Data set of electron affinity and band gap for films with (111) faces

The electron affinity and band gap given here for 13 films with (111) faces were obtained by calculation, using HSE06@PBE as implemented in GPAW 26.7.0. All crystal structures in this set come from an earlier relaxation with PBEsol.

| crystal | crystal structure | film | electron affinity (eV) | band gap (eV) |
|---|---|---|---|---|
| SrCl2(111) | fluorite | 16.0 Å | 1.6 | 6.61 |
| CaCl2(111) | fluorite | 7.6 Å | 1.7 | 6.58 |
| PbF2(111) | fluorite | 10.2 Å | 2.1 | 5.56 |
| Mg2OsH6(111) | Fm-3m | 7.6 Å | 1.5 | 4.45 |
| Li2S(111) | antifluorite | 9.9 Å | 0.9 | 4.39 |
| SnF2(111) | fluorite | 16.7 Å | 2.2 | 4.17 |
| Na4Li2S3(111) | – | 11 Å, Li at the surface | 2.2 | 3.72 |
| Na2O(111) | antifluorite | 12.8 Å | 1.3 | 3.03 |
| Cs2SnBr6(111) | Fm-3m | 12.5 Å | 4.5 | 2.63 |
| Rb2Se(111) | antifluorite | 13.8 Å | 1.1 | 2.59 |
| K2Na4S3(111) | – | 11 Å, K at the surface | 0.8 | 2.23 |
| Si(111) | diamond | 18.8 Å, H-capped | 3.6 | 1.44 |
| Mg2Si(111) | antifluorite | 11.0 Å | 2.6 | 1.00 |

There is no clear connection between the band gap and the electron affinity among these crystals. Although Cs2SnBr6(111) and Rb2Se(111) are almost equal in band gap (2.63 eV against 2.59 eV), the electron affinity of Cs2SnBr6(111) is 4.5 eV and that of Rb2Se(111) is 1.1 eV. The largest electron affinity in the table belongs to Cs2SnBr6(111), at 4.5 eV. The smallest belongs to K2Na4S3(111), at 0.8 eV.